Calculations with SevenNet-0 in SevenNet gave the surface energy and mean nearest-neighbour distance listed here for 10 films with (100) faces.

```
crystal	crystal structure	film	surface energy (J/m²)	mean nearest-neighbour distance (Å)
Cu2GeTe3(100)	Imm2	8.5 Å	0.24	2.566
Y2BiO2(100)	I4/mmm	5.8 Å	0.72	2.356
Mo2AsP(100)	Pmn2_1	8.2 Å	1.29	2.423
Mn2AlB2(100)	Cmmm	5.7 Å	2.55	2.017
BaCo2Ge2(100)	I4/mmm	4.0 Å	0.81	2.494
LuC2(100)	I4/mmm	5.3 Å	1.02	1.658
ZrTiO4(100)	C2/m	5.1 Å	1.00	1.981
FeNiSiGe(100)	P2_1	13.6 Å	0.73	2.341
LiCuO2(100)	C2/m	10.0 Å	0.18	1.907
NiPd2RuGe2(100)	P4/nmm	5.5 Å	1.38	2.439
```

The mean nearest-neighbour distance is largest for Cu2GeTe3(100) (2.566 Å) and smallest for LuC2(100) (1.658 Å). No clear connection between the surface energy and the mean nearest-neighbour distance appears in these data.